Listed: lattice parameter a and density of 9 crystals of space group P2_1 that contain phosphorus. All values were calculated with r2SCAN in VASP.

```
crystal,a (Å),density (g/cm³)
SiP2C,6.657,2.94
SiGeP2O,5.971,3.10
W2Mo2BP,5.533,11.85
Sn2PN3,5.371,6.38
Na2PHO4,5.368,2.64
Pt2PN3,5.089,11.65
AlPO4,4.988,2.20
GaRu2P,4.758,9.14
Si2PN3,4.358,3.30
```

No clear relation between the density and the lattice parameter a is seen in this table. Split by whether they contain nitrogen, the crystals give mean lattice parameters a of 4.939 Å (3 crystals) and 5.546 Å (the rest). Lattice parameter a: maximum for SiP2C (6.657 Å), minimum for Si2PN3 (4.358 Å).